## Minimum direct gap and formation energy of crystals of space group R3m that contain bromine

Here we compare minimum direct gap and formation energy for 10 crystals of space group R3m that contain bromine. The values come from calculations with PBEsol, run in Quantum ESPRESSO. Unlike the other values, the mean atomic mass is not computed. It is read off the formula.

| crystal | minimum direct gap (eV) | formation energy (eV/atom) | mean atomic mass (u) |
|---|---|---|---|
| BaCaBr2F2 | 4.68 | -3.010 | 62.5 |
| KLaBrN | 2.52 | -1.424 | 68.0 |
| BaSrBrN | 1.50 | -1.390 | 79.7 |
| NaAgBrF | 1.17 | -1.370 | 57.4 |
| Li2Ag2BrCl3 | 2.42 | -1.100 | 52.0 |
| NaAgBrCl | 2.20 | -1.072 | 61.6 |
| CsS3Br | 1.41 | -0.417 | 61.8 |
| Ag2IBr | 0.88 | -0.361 | 105.6 |
| CuAgBr2 | 0.32 | -0.335 | 82.8 |
| HgPbAsBr | 1.10 | -0.154 | 140.7 |

There is a tendency here. Crystals with a higher formation energy mostly show a smaller minimum direct gap. One exception is Li2Ag2BrCl3 compared with BaSrBrN. The formation energy of Li2Ag2BrCl3 is higher (-1.100 eV/atom against -1.390 eV/atom). Its minimum direct gap, 2.42 eV, is still larger than the 1.50 eV of BaSrBrN. Look also at NaAgBrCl and NaAgBrF. With -1.072 eV/atom, NaAgBrCl has the higher formation energy of the two, while NaAgBrF has -1.370 eV/atom. In minimum direct gap, though, NaAgBrCl comes out larger, with 2.20 eV against 1.17 eV for NaAgBrF. Compare the two ends. BaCaBr2F2 shows the largest minimum direct gap, 4.68 eV. CuAgBr2 shows the smallest minimum direct gap, 0.32 eV.